**Table of elastic constant C33, elastic constant C11, volume per atom and density for crystals that contain barium**

Using LAMMPS 22 Jul 2025 with rigid-ion Morse, I obtained elastic constant C33, elastic constant C11, volume per atom and density for 8 crystals that contain barium. These are listed in the table.

```
crystal       structure  C33 (GPa)  C11 (GPa)  volume per atom (Å³)  density (g/cm³)
Ba4SrO5            I4/m      140.6      126.7                  20.0             5.94
Ba6SiSnO10        I-42m       98.5       87.7                  17.9             5.82
BaLi2O2        I4_1/amd      133.9       88.7                  16.3             3.74
Ba3ZrSn2O9       P4/mmm      298.1      306.7                  14.3             6.85
Ba2ZrTiO6        P4/mmm      305.4      310.6                  13.8             6.15
Ba3ZrTi2O9        P-3m1      316.8      298.3                  13.4             6.13
BaSr2TiSn2O9      P-3m1      295.4      285.9                  13.2             6.23
BaZrFe2O6            R3      214.7      286.0                  12.3             5.87
```

- Sorting by elastic constant C33 shows a tendency: the crystals with a higher elastic constant C33 mostly have a higher elastic constant C11.
- This does not hold for Ba3ZrTi2O9 and Ba3ZrSn2O9. Although Ba3ZrTi2O9 has the higher elastic constant C33 (316.8 GPa against 298.1 GPa), its elastic constant C11 of 298.3 GPa is lower than that of Ba3ZrSn2O9, 306.7 GPa.
- Averaged over the 3 crystals that contain titanium, the elastic constant C33 is 305.9 GPa, against 177.2 GPa for the remaining ones.
- The highest elastic constant C33 in the table belongs to Ba3ZrTi2O9 (316.8 GPa), the lowest to Ba6SiSnO10 (98.5 GPa).